# Calculated transverse speed of sound, longitudinal speed of sound and minimum direct gap for crystals that contain carbon

This section reports calculated values of the transverse speed of sound, longitudinal speed of sound and minimum direct gap for 7 crystals that contain carbon. All calculations were carried out in Quantum ESPRESSO at the PBE level.

| crystal | structure | transverse speed of sound (km/s) | longitudinal speed of sound (km/s) | minimum direct gap (eV) |
|---|---|---|---|---|
| SiC | wurtzite | 7.6 | 12.038 | 3.954 |
| SiPbC2 | I-42d | 3.8 | 6.115 | 1.493 |
| SiCO4 | F-43m | 5.7 | 11.307 | 5.789 |
| SiC | zinc blende | 7.7 | 12.058 | 4.538 |
| SnC7 | P-43m | 6.2 | 10.103 | 1.462 |
| GeC | zinc blende | 5.0 | 7.917 | 3.174 |
| SiSnC2 | I-42d | 4.8 | 7.857 | 1.331 |

The crystals SiCO4 and SiSnC2 mark the two ends of the range in minimum direct gap, with 5.789 eV and 1.331 eV, respectively. The data suggest that longitudinal speed of sound and minimum direct gap are linked, in the sense that a larger minimum direct gap is mostly found together with a higher longitudinal speed of sound. Against this tendency, SiC (wurtzite) has a higher longitudinal speed of sound than SiCO4 (12.038 km/s and 11.307 km/s) but a smaller minimum direct gap (3.954 eV and 5.789 eV).